### Computed mean nearest-neighbour distance and band gap for sheets that contain tellurium

Here we look at 11 sheets that contain tellurium. For each one, the mean nearest-neighbour distance and band gap were computed with revTPSS, using VASP 6.6.1, and the results are collected in the table.

```
crystal       mean nearest-neighbour distance (Å)  band gap (eV)
W2MoTeSe2S3                                  2.46            1.6
W2MoTe2Se2S2                                 2.50            1.5
W2MoTe3Se2S                                  2.55            1.4
W2MoTe4Se2                                   2.63            1.3
WMoTe4                                       2.71            1.2
InTe                                         2.82            1.8
GeSb2Te4                                     2.96            0.4
Ge2Bi2Te5                                    3.01            0.9
GeBi2Te4                                     3.02            1.0
Bi2Te3                                       3.10            1.1
PbBi2Te4                                     3.13            1.1
```

The largest band gap belongs to InTe (1.8 eV), the smallest to GeSb2Te4 (0.4 eV). Sort the rows by mean nearest-neighbour distance and the band gap mostly drops as you go, so a larger mean nearest-neighbour distance usually means a smaller band gap.

The trend breaks for PbBi2Te4 and GeSb2Te4: PbBi2Te4 has a larger mean nearest-neighbour distance (3.13 Å, against 2.96 Å for GeSb2Te4), but the band gap of PbBi2Te4 is larger, at 1.1 eV against 0.4 eV. Averaged over the 3 crystals that contain germanium, the band gap is 0.8 eV, compared with 1.4 eV for the remaining crystals.